**Minimum direct gap and formation energy of crystals of two elements**

This table gives minimum direct gap and formation energy for 12 crystals of two elements, all values calculated with revPBE in GPAW.

```
crystal    structure  minimum direct gap (eV)  formation energy (eV/atom)
ZrO2          P2_1/c                      3.8                       −3.28
ZrO2        P4_2/nmc                      4.2                       −3.24
MgO      zinc blende                      3.5                       −2.45
SiO2          rutile                      4.7                       −2.32
WO3          P-42_1m                      1.4                       −2.02
SnO2          rutile                      0.7                       −1.48
MgSe       rock salt                      2.4                       −1.19
ZnO        rock salt                      1.9                       −1.15
Si3N4          Fd-3m                      3.3                       −0.70
GaP         wurtzite                      1.3                       −0.41
Si3Ge           P2/m                      0.5                        0.03
Ge3N4          Fd-3m                      1.7                        0.23
```

A larger minimum direct gap tends to go with a lower formation energy. Si3N4 departs from this: its minimum direct gap is larger than that of WO3 (3.3 eV against 1.4 eV), yet its formation energy is higher (−0.70 eV/atom against −2.02 eV/atom). The tendency likewise fails for Ge3N4 and SnO2, since Ge3N4 combines the larger minimum direct gap, 1.7 eV against 0.7 eV, with a higher formation energy, 0.23 eV/atom against −1.48 eV/atom.